Computed maximum atomic spin moments for a set of crystals that contain iridium

The following table gives the maximum atomic spin moments of 10 crystals that contain iridium, as calculated in SIESTA with RPBE. All calculations used structures that had been relaxed beforehand with PBEsol. The mean atomic mass in the table is not a result of the calculations. It follows directly from the formula.

| crystal | structure | mean atomic mass (u) | max. spin moment of an atom (μB) |
|---|---|---|---|
| CoIr | C2/m | 125.58 | 1.117 |
| MnAl4NiIr2 | Cmmm | 75.75 | 1.242 |
| Co2RhIr | R-3m | 103.25 | 1.657 |
| Co3Ir2 | R-3m | 112.25 | 1.700 |
| Co6PdIr3 | Pm | 103.67 | 1.833 |
| FeIr3Sn4 | R3 | 138.42 | 1.862 |
| Co6Pd3Ir | Pm | 86.51 | 1.919 |
| Co3PdIr | P2/m | 95.09 | 1.935 |
| MnIr3 | P6_3/mmc | 157.90 | 2.205 |
| Ba3Mn2IrO9 | R3m | 57.21 | 2.554 |

The largest maximum atomic spin moment in the table belongs to Ba3Mn2IrO9 (2.554 μB), and the smallest belongs to CoIr (1.117 μB). There is no clear connection between the mean atomic mass and the maximum atomic spin moment of these crystals.